For 10 crystals that contain ruthenium, the table gives the formation energy, mean nearest-neighbour distance and density as calculated with PBEsol. The calculations were run in GPAW. The mean atomic mass is given by the formula alone, so it is not a calculated result.

```
crystal,structure,formation energy (eV/atom),mean nearest-neighbour distance (Å),density (g/cm³),mean atomic mass (u)
TaRhRu2,P4/mmm,-0.323,2.7173,14.091,121.5
TaCoRhRu,Pmmm,-0.334,2.6582,13.660,111.0
NbRu,P4/mmm,-0.178,2.7235,10.436,97.0
NbRuMo2,Heusler,0.084,2.7092,10.465,96.5
NiRu2,Immm,0.064,2.5827,11.634,86.9
Ru2SiGe,P4/mmm,-0.493,2.5483,9.711,75.7
ZrRuSi,P-62m,-0.984,2.5627,7.827,73.5
Ga6CuRu,P-6m2,-0.095,2.5135,7.689,72.9
RuS2,Pnnm,-0.681,2.2680,6.097,55.1
NbRuO4,Cmmm,-1.891,1.9940,6.498,43.0
```

Of all the crystals here, TaRhRu2 has the highest density (14.091 g/cm³), while RuS2 has the lowest (6.097 g/cm³). As a rule, a higher mean atomic mass goes with a higher density in this table, with some exceptions. This does not hold for NbRu and NiRu2. Although NbRu has a higher mean atomic mass, 97.0 u against 86.9 u, its density of 10.436 g/cm³ is lower than the 11.634 g/cm³ of NiRu2. It might seem that NbRu, with the heavier atoms, should be denser than NiRu2. It is less dense, though, because its atoms take up more room, at 15.4 Å³ per atom compared with 12.4 Å³.